The mean nearest-neighbour distance and density of states near the Fermi level of crystals of space group C2 that contain carbon

The table below lists the mean nearest-neighbour distance and density of states near the Fermi level of 6 crystals of space group C2 that contain carbon, all calculated with r2SCAN in the unnamed plane-wave code.

```
crystal,mean nearest-neighbour distance (Å),DOS within 0.2 eV of the Fermi level (states/eV per atom)
Si3C,1.93,0.24
NbW2CN2,2.19,0.30
AuPd5C2,2.07,0.31
Pd5PtC2,2.05,0.42
NiPd5C2,1.98,0.42
CoPd5C2,1.97,0.50
```

In this table, the density of states near the Fermi level and the mean nearest-neighbour distance show no clear relation to each other. No crystal here exceeds NbW2CN2 in mean nearest-neighbour distance, which reaches 2.19 Å, and none falls below Si3C, at 1.93 Å.